This table holds band gaps for 10 crystals of space group Pc. The calculations used LDA as implemented in GPAW. Before the calculations, the structures were relaxed with PBEsol. The column with mean atomic mass needs no calculation. The formula fixes it.

```
crystal    band gap (eV)  mean atomic mass (u)
ZrHfSe4              0.2                  97.6
HfTiSe4              0.2                  90.4
TaNbP2               0.0                  84.0
HfWN2O2              0.9                  70.4
TaAsO4               2.6                  53.3
AlGaIn2N4            1.0                  47.8
AlGaAg2O4            0.4                  47.1
Mg2GeSnN4            1.9                  37.0
MgZnO2               1.9                  30.4
Mg2SiGeN4            3.5                  25.7
```

In band gap, TaNbP2 sits at the bottom with 0.0 eV. Mg2SiGeN4 sits at the top with 3.5 eV. In most cases, the crystal with the higher mean atomic mass has the smaller band gap.

TaAsO4 and AlGaAg2O4 break the trend. With 53.3 u, the mean atomic mass of TaAsO4 is higher than the 47.1 u of AlGaAg2O4. The band gap of TaAsO4 is larger, though: 2.6 eV against 0.4 eV. The mean band gap is 2.4 eV for the 3 crystals that contain magnesium and 0.8 eV for the rest.